**Substitution energy and maximum gap near the Fermi level across lithium-doped crystals, calculated values**

The table below lists the substitution energy and maximum gap near the Fermi level of 10 lithium-doped crystals, which I calculated with PBE in Quantum ESPRESSO 7.5.

| crystal | crystal structure | defect | substitution energy (eV) | max. gap near the Fermi level (eV) |
|---|---|---|---|---|
| MgSiN2 | Pna2_1 | Li-doped, cell of 32 atoms | 2.27 | 4.0 |
| CaMg2S3O12 | P6_3/m | Li-doped, cell of 36 atoms | 3.70 | 5.7 |
| Mg3ZnO4 | Cmmm | Li-doped, cell of 32 atoms | 0.33 | 3.6 |
| BaMgMnO3 | Imm2 | Li-doped, cell of 36 atoms | 0.65 | 1.0 |
| MgGa2O4 | spinel | Li-doped, cell of 28 atoms | 3.53 | 3.3 |
| Mg2TiGeO6 | R3 | Li-doped, cell of 40 atoms | 3.53 | 3.2 |
| NaCuO2 | C2/m | Li-doped, cell of 48 atoms | −0.20 | 0.6 |
| ZnTe | zinc blende | Li-doped, cell of 32 atoms | −0.13 | 1.2 |
| Mg2ZnO3 | C2/c | Li-doped, cell of 36 atoms | 0.02 | 2.9 |
| HgTe | P3_221 | Li-doped, cell of 24 atoms | −0.76 | 0.5 |

Crystals with a higher substitution energy tend to have a larger maximum gap near the Fermi level as well, though not in every case. Not every crystal fits. Compared with Li-doped Mg2ZnO3, Li-doped BaMgMnO3 has a higher substitution energy (0.65 eV versus 0.02 eV) but a smaller maximum gap near the Fermi level (1.0 eV versus 2.9 eV). Mean maximum gap near the Fermi level: 3.4 eV for the 7 crystals that contain magnesium, 0.8 eV for the others. No crystal in the table exceeds Li-doped CaMg2S3O12 in maximum gap near the Fermi level (5.7 eV), and none falls below Li-doped HgTe (0.5 eV).

The defect energies apply to neutral defects and to atoms exchanged with the pure elements.